Computed extinction coefficient at 193 nm and onset of strong absorption: crystals that contain oxygen

The extinction coefficient at 193 nm and onset of strong absorption of 12 crystals that contain oxygen in this table come from HSE06 calculations in VASP 6.6.1.

```
crystal    structure  extinction coefficient at 193 nm  onset of absorption above 10 per μm (eV)
W3MoO12         I4mm                               1.4                                     2.658
Ba3SnO4         Amm2                               0.7                                     3.557
LiNbO3          P4mm                               0.6                                     5.311
Ta2O5           C2/m                               0.6                                     5.222
Ba2HfTiO6      Fm-3m                               0.5                                     4.700
Sr2TaAlO6      Fm-3m                               0.5                                     6.021
Li3NbO4        I-43m                               0.4                                     6.160
Sr2ZrSnO6     P4/mmm                               0.3                                     6.158
Ca2GeO4       I4/mmm                               0.1                                     6.531
Sc2Ge2O7        C2/m                               0.0                                     6.908
MgO        rock salt                               0.0                                     7.062
SiO2          P3_221                               0.0                                     9.627
```

Where the onset of strong absorption is higher, the extinction coefficient at 193 nm is usually lower. LiNbO3 does not fit this trend. Its onset of strong absorption is higher than that of Ba2HfTiO6 (5.311 eV against 4.700 eV), yet its extinction coefficient at 193 nm is higher (0.6 against 0.5).